# Computed minimum direct gap, surface energy and electron affinity for a set of films with (110) faces that contain oxygen

All entries in the table below, the minimum direct gap, surface energy and electron affinity of 15 films with (110) faces that contain oxygen, are results of calculations with PBEsol performed in GPAW 26.7.0.

```
crystal         crystal structure    film  minimum direct gap (eV)  surface energy (J/m²)  electron affinity (eV)
CaV2O6(110)                  C2/m   6.8 Å                      2.9                    0.5                   4.663
HfTiO4(110)                I4_1md   7.1 Å                      2.6                    1.1                   5.049
ZrTiO4(110)                  C2/m   3.6 Å                      3.8                    0.6                   3.904
GeSnO4(110)                I4_1md   6.9 Å                      1.9                    1.1                   6.220
ZrO2(110)                I4_1/amd   8.5 Å                      3.6                    1.6                   2.775
Sc2Si2O7(110)                C2/m  10.1 Å                      4.3                    1.0                   3.026
MgZnO2(110)                P4/mmm   8.5 Å                      2.7                    0.9                   3.311
Zn2SiO4(110)                I-42d   5.0 Å                      2.8                    0.8                   4.842
ZrHfO4(110)                I4_1/a   3.6 Å                      3.7                    1.0                   2.495
Sr2InPO6(110)               Fm-3m   8.2 Å                      0.2                    1.7                   4.957
SiO2(110)                  C222_1   8.7 Å                      5.3                    1.1                   3.078
ScTaO4(110)                I4_1md   7.1 Å                      3.5                    1.2                   4.278
ZnO(110)              zinc blende   6.4 Å                      1.3                    1.0                   4.688
SnO2(110)                  rutile   6.7 Å                      1.2                    1.1                   6.587
Ba2CaMoO6(110)              Fm-3m  11.8 Å                      2.2                    0.9                   2.925
```

The minimum direct gap spans a range from 0.2 eV for Sr2InPO6(110) to 5.3 eV for SiO2(110). As a rule, crystals with a larger electron affinity tend to have a smaller minimum direct gap, though the tendency is not strict. A counterexample is provided by ScTaO4(110) and Ba2CaMoO6(110). With an electron affinity of 4.278 eV, ScTaO4(110) lies above Ba2CaMoO6(110) at 2.925 eV, but its minimum direct gap, at 3.5 eV, is larger than the 2.2 eV found for Ba2CaMoO6(110).